Crystals of space group Pm, calculated volume per atom and density

We ran PBE calculations in VASP 6.6.1 for 10 crystals of space group Pm. The table shows the resulting volume per atom and density. The column for mean atomic mass comes from the formula alone. Measured volumes are usually a bit smaller than those from PBE. So densities from PBE are usually a bit too low.

```
crystal	mean atomic mass (u)	volume per atom (Å³)	density (g/cm³)
Ta6AsCN4	102.39	12.983	13.1
FeCo2NiB4	34.46	7.830	7.3
TiNiPdPtSi4	65.05	14.786	7.3
TiTaTe2Se2	106.99	27.298	6.5
Zr2HfTi3H6	42.55	11.505	6.1
ZnCdTeSe	96.09	29.556	5.4
AlGaBiP	84.16	26.637	5.2
SiGeSn2C2N8	33.87	11.413	4.9
ZrSiC2	35.83	12.695	4.7
NaAgH2O2	27.48	11.519	4.0
```

The largest volume per atom in the table belongs to ZnCdTeSe, at 29.556 Å³. The smallest belongs to FeCo2NiB4, at 7.830 Å³. Crystals with a larger volume per atom mostly have a higher mean atomic mass as well. AlGaBiP breaks the pattern when set beside Ta6AsCN4. Its volume per atom is larger (26.637 Å³ against 12.983 Å³). Its mean atomic mass, however, is lower (84.16 u against 102.39 u). The comparison of NaAgH2O2 with FeCo2NiB4 gives one more exception. Here NaAgH2O2 has the larger volume per atom of the two, at 11.519 Å³ compared with 7.830 Å³. But NaAgH2O2 has a lower mean atomic mass, at 27.48 u compared with 34.46 u for FeCo2NiB4.